### Calculated maximum shift of a host atom and outward shift of the neighbours for point defects in crystals that contain antimony

The maximum shift of a host atom and outward shift of the neighbours of 11 point defects in crystals that contain antimony are given in the table. All of them were obtained from calculations with LDA in CP2K 2026.2.

```
crystal      crystal structure                                                       defect  max. shift of a host atom (Å)  mean outward shift of neighbours (Å)
GaIn2Sb3                  P3m1                   In vacancy (site 1 of 2), cell of 23 atoms                            0.4                                -0.418
TiSb2                   I4/mcm                                 Sb vacancy, cell of 23 atoms                            0.1                                 0.063
Ge2Sb2Te5                P-3m1                                 Sb vacancy, cell of 35 atoms                            0.2                                -0.032
GeSb4Te7                 P-3m1                   Te vacancy (site 2 of 4), cell of 35 atoms                            0.2                                -0.167
BiSb3Se6                     –            Se vacancy (site 1 of 6), sheet, cell of 19 atoms                            0.1                                -0.055
GaGe2SbTe5                P3m1                                 Sb vacancy, cell of 35 atoms                            0.2                                -0.046
AlSb                      Cmcm                          Sb-on-Al antisite, cell of 32 atoms                            0.2                                 0.121
Bi2Sb2Te5Se                 Pm  Te-on-Sb antisite (next to 1 Se and 5 Te), cell of 30 atoms                            0.1                                 0.026
CdSbS2Br                  C2/m                                 Sb vacancy, cell of 29 atoms                            0.7                                 0.040
Ga5InSb4As2               P3m1         As vacancy (next to 1 Ga and 3 In), cell of 35 atoms                            0.5                                -0.489
BiSbTeSe2                    –  Se vacancy (next to 2 Bi and 1 Sb), sheet, cell of 19 atoms                            0.1                                -0.049
```

If you sort the crystals by outward shift of the neighbours, the maximum shift of a host atom jumps around without any clear trend.